The table below lists the density of states near the Fermi level and substitution energy of 11 indium-doped crystals. All values were calculated with PBE in SIESTA 5.4.2.

```
crystal	crystal structure	defect	DOS within 0.4 eV of the Fermi level (states/eV per atom)	substitution energy (eV)
TiCrO4	Cmmm	In-doped, cell of 24 atoms	0.32	6.065
MgAg	CsCl type	In-doped, cell of 32 atoms	0.28	0.338
Si3Ge	R-3	In-doped, cell of 32 atoms	0.16	0.448
Ge5Sn	P3m1	In-doped, cell of 24 atoms	0.12	0.278
TiN	rock salt	In-doped, cell of 32 atoms	0.38	6.138
LiAg	R-3m	In-doped, cell of 32 atoms	0.33	-0.097
TiIrO4	Cmmm	In-doped, cell of 24 atoms	0.37	-1.413
ZnAg2	I4/mmm	In-doped, cell of 27 atoms	0.28	0.259
NaAu2	cubic Laves	In-doped, cell of 24 atoms	0.27	0.065
Li2ZnSi3	P3m1	In-doped, cell of 24 atoms	0.16	0.019
LiGeB4	Pmmm	In-doped, cell of 24 atoms	0.25	1.441
```

In this table, density of states near the Fermi level and substitution energy are not related in any clear way. Of all crystals in the table, In-doped TiN has the highest density of states near the Fermi level, 0.38 states/eV per atom, while In-doped Ge5Sn has the lowest density of states near the Fermi level, 0.12 states/eV per atom. The 3 crystals that contain titanium have a mean density of states near the Fermi level of 0.36 states/eV per atom. For the others, a mean of 0.23 states/eV per atom is found.

The defect energies are given for neutral defects, with atoms exchanged with the pure elements.